The minimum direct gap, density and electronic permittivity of 8 crystals that contain titanium were calculated with PBEsol. The program was VASP. The results are in the table.

| crystal | structure | minimum direct gap (eV) | density (g/cm³) | electronic relative permittivity |
|---|---|---|---|---|
| HfTiO4 | P-4m2 | 2.4 | 7.8 | 6.736 |
| BaTi2PbO6 | I4mm | 2.0 | 7.0 | 6.730 |
| Mg2HfTiO6 | P4mm | 3.1 | 4.8 | 4.019 |
| Ti3GeO8 | Cmmm | 1.5 | 4.7 | 7.020 |
| Rb2TiCl6 | Fm-3m | 2.1 | 3.0 | 3.439 |
| TiC2O6 | C222 | 2.9 | 2.7 | 3.916 |
| TiSnO4 | P6_3mc | 3.9 | 2.4 | 2.586 |
| TiSiO4 | F-43m | 4.3 | 1.9 | 2.597 |

HfTiO4 has the highest density in the table, 7.8 g/cm³. The lowest density belongs to TiSiO4, with 1.9 g/cm³. There is a trend. A higher electronic permittivity tends to go with a higher density. The trend fails for Ti3GeO8 and BaTi2PbO6. Their electronic permittivity values are 7.020 and 6.730. Their density values are 4.7 g/cm³ and 7.0 g/cm³. The density of Ti3GeO8 is lower, although its electronic permittivity is higher.